Calculated densities of states near the Fermi level for crystals of space group P2_1/m

We calculate the densities of states near the Fermi level of 15 crystals of space group P2_1/m with r2SCAN in VASP 6.6.1 and collect the values in the table below. A relaxation with PBEsol provides the crystal structures used here. The formula alone fixes the mean atomic mass, so it is not a calculated result.

| crystal | mean atomic mass (u) | DOS within 0.2 eV of the Fermi level (states/eV per atom) |
|---|---|---|
| TaNb | 137 | 1.276 |
| MnCo2Pd | 70 | 0.838 |
| FeCo2Pd | 70 | 0.823 |
| Ni3Te2 | 86 | 0.770 |
| FeCo | 57 | 0.570 |
| TiIrSi2 | 74 | 0.484 |
| Ir2SiGe | 121 | 0.479 |
| WMo | 140 | 0.459 |
| ZrTaSi2 | 82 | 0.425 |
| NiCu2Sn | 76 | 0.404 |
| CoNiSiGe | 55 | 0.336 |
| InAg2Sn | 112 | 0.315 |
| TiPtSi2 | 75 | 0.284 |
| ZrTiSi2 | 49 | 0.264 |
| PtIrSi2 | 111 | 0.120 |

Knowing the density of states near the Fermi level tells us little about the mean atomic mass here. The density of states near the Fermi level ranges from 0.120 states/eV per atom for PtIrSi2 to 1.276 states/eV per atom for TaNb.